### Calculated maximum atomic spin moment and change in volume per atom for point defects in crystals that contain zirconium

The table below gives the maximum atomic spin moment and change in volume per atom of 8 point defects in crystals that contain zirconium, as calculated with r2SCAN in VASP.

| crystal | crystal structure | defect | max. spin moment of an atom (μB) | change in volume (%) |
|---|---|---|---|---|
| ZrHfO4 | P-4m2 | 25% Y | 0.08 | 2.6 |
| Zr3HfO8 | I-42m | 16.7% Y | 0.12 | 2.4 |
| Zr3TiO8 | P-43m | Bi-doped, cell of 48 atoms | 0.18 | 2.0 |
| ZrCoBi | half-Heusler | 25% Fe | 1.81 | 1.4 |
| ZrHf3O8 | P-4m2 | 16.7% Ta | 0.71 | −0.1 |
| ZrCuSiP | P4/nmm | Fe-doped, cell of 32 atoms | 2.38 | −0.1 |
| ZrN | rock salt | 3.7% V | 2.00 | −0.9 |
| Zr4Co7Si6 | Im-3m | W-doped, cell of 34 atoms | 0.67 | −1.2 |

The maximum atomic spin moment ranges from 0.08 μB for ZrHfO4 with 25% Y to 2.38 μB for Fe-doped ZrCuSiP. A tendency can be seen for the maximum atomic spin moment to be smaller where the change in volume per atom is larger. An exception is seen with Fe-doped ZrCuSiP and W-doped Zr4Co7Si6: Fe-doped ZrCuSiP has the larger change in volume per atom (−0.1 % against −1.2 %), yet its maximum atomic spin moment (2.38 μB) is larger than that of W-doped Zr4Co7Si6 (0.67 μB). Averaged over the 4 crystals that contain oxygen, the maximum atomic spin moment comes to 0.27 μB. The other crystals give a mean of 1.72 μB.